# Calculated Poisson's ratio, density, minimum direct gap and longitudinal speed of sound of crystals that contain nitrogen

The table below gives the calculated Poisson's ratio, density, minimum direct gap and longitudinal speed of sound of 9 crystals that contain nitrogen, obtained with LDA in VASP.

| crystal | structure | Poisson's ratio | density (g/cm³) | minimum direct gap (eV) | longitudinal speed of sound (km/s) |
|---|---|---|---|---|---|
| LuInN2 | P3m1 | 0.361 | 8.574 | 1.13 | 4.67 |
| ScIn3N4 | Pm-3m | 0.261 | 7.721 | 1.01 | 6.76 |
| YAlIn2N4 | P2/m | 0.255 | 7.059 | 0.97 | 6.80 |
| InBN2 | P-4m2 | 0.281 | 6.575 | 0.91 | 7.72 |
| ZnSnN2 | P2_1/c | 0.330 | 6.428 | 0.21 | 5.88 |
| YAlGa2N4 | P2/m | 0.261 | 6.290 | 1.44 | 7.35 |
| Sc3InN4 | Pm-3m | 0.224 | 5.620 | 0.56 | 8.60 |
| Sc2AlInN4 | P2/m | 0.248 | 5.618 | 1.39 | 8.54 |
| Sc5GaN6 | P-62m | 0.328 | 4.184 | 0.63 | 8.18 |

At the top end, LuInN2 reaches a Poisson's ratio of 0.361, and at the bottom end Sc3InN4 has 0.224. On the whole, the longitudinal speed of sound is lower where the Poisson's ratio is higher. The tendency does not hold for Sc5GaN6 against YAlIn2N4: the Poisson's ratio is higher for Sc5GaN6 (0.328 against 0.255), whereas its longitudinal speed of sound is higher (8.18 km/s against 6.80 km/s). Averaged over the 3 crystals that contain aluminium, the Poisson's ratio is 0.255. For the others it is 0.297. ZnSnN2 and Sc5GaN6 have nearly the same Poisson's ratio (0.330 and 0.328) but clearly different longitudinal speeds of sound (5.88 km/s and 8.18 km/s). With LDA, volumes are generally slightly smaller than measured ones, so densities are slightly overestimated.